Here we gather the calculated Fermi velocity, elastic constant C33 and elastic constant C44 of 6 crystals of space group P-3m1. Every value was obtained with PBEsol using SIESTA.

```
crystal	mean Fermi velocity (×10⁵ m/s)	C33 (GPa)	C44 (GPa)
TiMoN2	3.729	814	273.2
HfMoN2	3.875	744	246.7
NiPdBi2	6.465	136	49.6
CdAuSn2	8.600	120	23.4
LiAg2	11.215	125	21.2
SnP	4.985	80	19.8
```

A general trend links the two properties, in that a higher elastic constant C33 usually comes with a higher elastic constant C44. Compare LiAg2 with CdAuSn2: LiAg2 has the higher elastic constant C33, 125 GPa against 120 GPa, while its elastic constant C44 of 21.2 GPa is lower than the 23.4 GPa of CdAuSn2. TiMoN2 stands out with an elastic constant C33 of 814 GPa, the highest in the table, while the elastic constant C33 of SnP, at 80 GPa, is the lowest.